**Survey of elastic constant C12, mean nearest-neighbour distance and Young's modulus in crystals of space group R3**

The table lists the elastic constant C12, mean nearest-neighbour distance and Young's modulus of 12 crystals of space group R3, calculated with MACE-MPA-0+D3(BJ) in MACE.

```
crystal    C12 (GPa)  mean nearest-neighbour distance (Å)  Young's modulus (GPa)
GaBi3O6          132                                 2.13                   49.0
MgZnSi2O6        151                                 1.82                  255.3
LaYScAlO6        133                                 2.01                  227.7
Li2SnTeO6         67                                 1.96                  212.1
Al3InO6          161                                 1.90                  291.8
LuGa3O6          165                                 1.96                  189.3
RbLiNb2O6         67                                 2.01                   52.8
BiSbI6             4                                 3.04                   15.9
ScAlBi2O6        113                                 2.03                  150.4
LaGaIn2O6        133                                 2.08                  143.7
Li2TaPO6         127                                 1.81                  133.5
ScBi3O6          123                                 2.21                   69.5
```

No crystal in the table exceeds the mean nearest-neighbour distance of BiSbI6, which is 3.04 Å. None falls below that of Li2TaPO6, which is 1.81 Å. Where the mean nearest-neighbour distance is larger, the Young's modulus is mostly lower.

An exception is LaYScAlO6. With a larger mean nearest-neighbour distance than Li2TaPO6 (2.01 Å and 1.81 Å), it has the higher Young's modulus (227.7 GPa and 133.5 GPa). A further exception is LaGaIn2O6, which has a larger mean nearest-neighbour distance than RbLiNb2O6 (2.08 Å against 2.01 Å), yet its Young's modulus is higher: 143.7 GPa against 52.8 GPa. MgZnSi2O6 and Li2TaPO6 are close in mean nearest-neighbour distance, at 1.82 Å and 1.81 Å, yet well apart in Young's modulus, at 255.3 GPa and 133.5 GPa. These calculations leave open whether every crystal listed can be made. Some are known only on paper.